Ran 10 crystals of three elements in the unnamed code with PBE. The table lists the resulting density and volume per atom. Not computed: mean atomic mass. It is fixed by the formula.

| crystal | structure | density (g/cm³) | mean atomic mass (u) | volume per atom (Å³) |
|---|---|---|---|---|
| ZrTa3N4 | P-6m2 | 12.7 | 86 | 11.28 |
| Pt2SnSe3 | P6mm | 8.4 | 124 | 24.62 |
| NaY4Tl3 | Im-3m | 7.4 | 124 | 27.73 |
| Zr2ZnN2 | P4/mmm | 6.0 | 55 | 15.19 |
| ZnSn4N | F-43m | 5.9 | 92 | 26.06 |
| RbGe2Sb3 | P6/mmm | 5.4 | 99 | 30.76 |
| Ti3NO2 | P-62m | 5.4 | 32 | 9.79 |
| Sc4BSb3 | P6_3/mmc | 5.0 | 69 | 22.87 |
| K2PtO2 | P-3m1 | 4.7 | 61 | 21.39 |
| K3TaO3 | Cmcm | 3.6 | 49 | 23.00 |

Largest value of volume per atom is for RbGe2Sb3 (30.76 Å³). Smallest is for Ti3NO2 (9.79 Å³). Crystals with a larger volume per atom mostly have a higher mean atomic mass too. Not without exceptions.

Compare K3TaO3 and ZrTa3N4. K3TaO3 has the larger volume per atom, 23.00 Å³ against 11.28 Å³. But its mean atomic mass is lower, 49 u against 86 u. Average volume per atom: 15.58 Å³ over the 4 crystals that contain nitrogen, 25.06 Å³ over all others.